Using UPET 0.3.1 with PET-OMat-S, I obtained change in volume per atom, distance to the site's neighbours and substitution energy for 11 tungsten-doped crystals that contain nitrogen. These are listed in the table.

```
crystal	crystal structure	defect	change in volume (%)	mean distance to neighbours (Å)	substitution energy (eV)
MoN	P6_3/mmc	W-doped, cell of 32 atoms	0.104	2.144	0.16
TiNb2MoN4	P-3m1	W-doped, cell of 32 atoms	0.046	2.148	2.38
TiCrN2	R-3m	W-doped, cell of 28 atoms	0.444	2.150	3.68
Hf2Ta3NbN6	P-6m2	W-doped, cell of 48 atoms	-0.361	2.185	2.04
TiMoCN	P3m1	W-doped, cell of 36 atoms	0.067	2.186	0.15
NbMoN2	Pmm2	W-doped, cell of 32 atoms	-0.403	2.192	1.82
HfNbN2	P-3m1	W-doped, cell of 32 atoms	-0.512	2.195	2.05
Hf2Ti2NbN5	R3m	W-doped, cell of 40 atoms	-0.427	2.210	2.02
Hf7TiC4N4	Pmm2	W-doped, cell of 32 atoms	-1.030	2.261	3.31
Zr2Hf2CN3	R-3m	W-doped, cell of 32 atoms	-1.147	2.277	3.73
Zr2HfN3	I4/mmm	W-doped, cell of 30 atoms	-0.953	2.288	3.77
```

Crystals with a larger distance to the site's neighbours mostly have a smaller change in volume per atom. W-doped TiCrN2 and W-doped MoN are an exception. W-doped TiCrN2 has the larger distance to the site's neighbours (2.150 Å against 2.144 Å). Yet its change in volume per atom is larger, at 0.444 % against 0.104 %.

The largest value of distance to the site's neighbours in this set, 2.288 Å, is that of W-doped Zr2HfN3. The smallest, 2.144 Å, is that of W-doped MoN. I separated the 6 crystals that contain hafnium from the rest. Their mean distance to the site's neighbours is 2.236 Å, that of the rest 2.164 Å.

The defects are neutral, and their energies are for atoms exchanged with the pure elements.